### Crystals of two elements and their Young's modulus and density

The following table contains calculated values: the Young's modulus and density of 9 crystals of two elements, obtained with LDA in the unnamed code. Unlike the other columns, the mean atomic mass is not calculated but taken from the formula.

| crystal | mean atomic mass (u) | Young's modulus (GPa) | density (g/cm³) |
|---|---|---|---|
| TiO2 (Fd-3m) | 26.6 | 50 | 1.9 |
| BN (R3m) | 12.4 | 241 | 2.4 |
| MgO (wurtzite) | 20.2 | 90 | 2.9 |
| TiO2 (P4_2/mnm) | 26.6 | 299 | 4.4 |
| TcO3 (ReO3 type) | 36.2 | 329 | 4.8 |
| OsO3 (ReO3 type) | 59.6 | 338 | 7.8 |
| RuSi (CsCl type) | 64.6 | 321 | 8.9 |
| TaC (WC type) | 96.5 | 392 | 14.4 |
| WN (NiAs type) | 98.9 | 667 | 16.8 |

As the density increases, the Young's modulus mostly increases too. MgO and BN form an exception: with density values of 2.9 g/cm³ and 2.4 g/cm³, the Young's modulus of MgO (90 GPa) is lower than that of BN (241 GPa). The Young's modulus ranges from 50 GPa for TiO2 (Fd-3m) to 667 GPa for WN. Volumes calculated with LDA are usually slightly smaller than measured ones, so the densities come out slightly too high.